## Mean nearest-neighbour distance and density of crystals of space group P1

Using LDA in GPAW, mean nearest-neighbour distance and density were calculated for 9 crystals of space group P1, and the table gives the results.

```
crystal        mean nearest-neighbour distance (Å)  density (g/cm³)
Al6GaBP8                                    2.2274              2.7
SiGeSe2S2                                   2.1942              3.9
Cs2Ge2IBr3Cl2                               2.7785              4.5
Cs2Ge2I2Br3Cl                               2.8466              4.7
GaSiGe2                                     2.5354              5.9
TeSe5                                       2.4905              6.0
ZnCu2GeTe2Se2                               2.4062              6.1
Bi2Sb2Te5S                                  2.9129              7.3
Bi2Sb2Te5Se                                 2.9539              7.4
```

Crystals with a larger mean nearest-neighbour distance mostly have a higher density as well, though not without exceptions. Compare Cs2Ge2IBr3Cl2 with ZnCu2GeTe2Se2: Cs2Ge2IBr3Cl2 has the larger mean nearest-neighbour distance, 2.7785 Å against 2.4062 Å, and still its density (4.5 g/cm³) is lower than that of ZnCu2GeTe2Se2 (6.1 g/cm³). Cs2Ge2I2Br3Cl and TeSe5 also go against the tendency. The mean nearest-neighbour distance of Cs2Ge2I2Br3Cl is larger, 2.8466 Å compared with 2.4905 Å, but the density of Cs2Ge2I2Br3Cl is lower, 4.7 g/cm³ compared with 6.0 g/cm³. The mean nearest-neighbour distance is largest for Bi2Sb2Te5Se (2.9539 Å) and smallest for SiGeSe2S2 (2.1942 Å).